The density, effective electron mass and volume per atom given below for 7 crystals that contain tungsten come from calculations with PBEsol in VASP.

```
crystal,structure,density (g/cm³),electron mass (mₑ),volume per atom (Å³)
AlInAg2W4O16,P2,7.8,2.91,12.0
ZrHfW2N4O4,P1,9.7,0.93,10.8
Ba2CaWO6,Fm-3m,6.7,0.80,14.8
GaWBiO6,P312,8.1,0.68,12.7
Ag4WMoO8,F-43m,7.1,0.65,14.1
Ag2WO4,spinel,7.7,0.58,14.2
WMo2TeO12,Cm,5.2,0.58,13.8
```

At one end of the range sits Ba2CaWO6, whose volume per atom is 14.8 Å³, and at the other end sits ZrHfW2N4O4, with 10.8 Å³. The volume per atom and the density broadly move in opposite directions: a larger volume per atom usually comes with a lower density. A counterexample is Ag2WO4, whose volume per atom (14.2 Å³) is larger than that of WMo2TeO12 (13.8 Å³) but whose density (7.7 g/cm³) is higher than the value for WMo2TeO12 (5.2 g/cm³). That Ag2WO4 is denser than WMo2TeO12 while having the larger volume per atom follows from the heavier atoms of Ag2WO4, 66.2 u on average against 43.5 u, as density is mean atomic mass over volume per atom.